### Computed shear modulus, bulk modulus and formation energy of crystals that contain niobium

Here 15 crystals that contain niobium are listed with shear modulus, bulk modulus and formation energy. These values were calculated in UPET 0.3.1 with PET-OMAD-S.

\begin{tabular}{lrrrr}
\hline
crystal & structure & shear modulus (GPa) & bulk modulus (GPa) & formation energy (eV/atom) \\
\hline
TaNb2V3C6 & P-6 & 108.18 & 256 & -0.0619 \\
ScTaNb2Re2 & Imm2 & 59.94 & 195 & -0.0842 \\
TaNb3Bi2P2 & Pmm2 & 63.09 & 148 & -0.2774 \\
Ta3Nb3Ge2 & R32 & 71.08 & 170 & -0.2799 \\
TaNbAl6 & Amm2 & 86.18 & 121 & -0.3658 \\
Ti2TaNbAl8 & Cm & 72.33 & 118 & -0.3719 \\
Nb3V3As2 & R32 & 84.98 & 174 & -0.3849 \\
TiNbGe4 & F222 & 94.52 & 131 & -0.4888 \\
Ta2NbVC4 & Pmm2 & 159.08 & 291 & -0.6008 \\
TaNb2C3 & P-3m1 & 140.62 & 282 & -0.6513 \\
HfNb3Si4 & Pm & 97.35 & 166 & -0.7385 \\
Ta3Nb3P4N2 & C2 & 111.09 & 221 & -0.9001 \\
TaNbCN & R-3m & 152.21 & 293 & -0.9733 \\
TiNb2Mo3N6 & P3m1 & 192.20 & 322 & -0.9841 \\
HfNbV2N4 & P-6m2 & 155.57 & 292 & -1.3734 \\
\hline
\end{tabular}

Crystals with a higher formation energy mostly have a lower shear modulus. The rule has exceptions. Compare TaNb2V3C6 with Ti2TaNbAl8. The formation energy of TaNb2V3C6 is higher: -0.0619 eV/atom against -0.3719 eV/atom. The shear modulus of TaNb2V3C6 is higher: 108.18 GPa against 72.33 GPa. Split the table by whether the crystals contain nitrogen. The 4 that do have a mean formation energy of -1.0577 eV/atom. The others have a mean of -0.3914 eV/atom. Of the crystals in the table, TaNb2V3C6 has the highest formation energy, at -0.0619 eV/atom. The lowest formation energy belongs to HfNbV2N4, at -1.3734 eV/atom.